On the substitution energy, change in volume per atom and distance to the site's neighbours of point defects in crystals that contain germanium

The table below lists the substitution energy, change in volume per atom and distance to the site's neighbours of 10 point defects in crystals that contain germanium, all calculated at the MACE-MPA-0 level with MACE.

| crystal | crystal structure | defect | substitution energy (eV) | change in volume (%) | mean distance to neighbours (Å) |
|---|---|---|---|---|---|
| GeSn2Te4 | P-1 | Bi-doped, cell of 35 atoms | 0.0 | 0.86 | 3.16 |
| SiGe4Sn | P2_1 | Bi-doped, cell of 36 atoms | 0.5 | 0.37 | 2.73 |
| Ru2SiGe | P2_1 | Mn-doped, cell of 32 atoms | 0.1 | -0.72 | 2.73 |
| Ge7Sn | Cm | As-doped, cell of 32 atoms | -0.1 | -1.36 | 2.52 |
| Si4GeC3 | Amm2 | As-doped, cell of 32 atoms | -0.8 | -0.33 | 2.27 |
| Hf2SiGeO8 | I-4 | Ta-doped, cell of 24 atoms | 2.2 | -1.29 | 2.15 |
| Ge3N4 | I-43d | Sn-doped, cell of 28 atoms | 0.7 | 2.48 | 2.06 |
| ScNbGe2O8 | I-4 | Sb-doped, cell of 24 atoms | 1.0 | 3.08 | 1.98 |
| SiGeN2O | P2_1 | Ga-doped, cell of 30 atoms | 2.7 | 1.88 | 1.89 |
| Si3Ge3N8 | C2 | B-doped, cell of 28 atoms | 2.2 | -3.01 | 1.62 |

On the whole, crystals with a higher substitution energy have a smaller distance to the site's neighbours, though the tendency is not without exceptions. Compare Bi-doped SiGe4Sn with As-doped Si4GeC3: the substitution energy is higher for Bi-doped SiGe4Sn (0.5 eV, against -0.8 eV), whereas the distance to the site's neighbours is larger (2.73 Å, against 2.27 Å). At 3.16 Å, the distance to the site's neighbours of Bi-doped GeSn2Te4 is the largest in the table, whereas that of B-doped Si3Ge3N8, at 1.62 Å, is the smallest. Only neutral defects are considered here, and their energies assume that atoms are exchanged with the pure elements.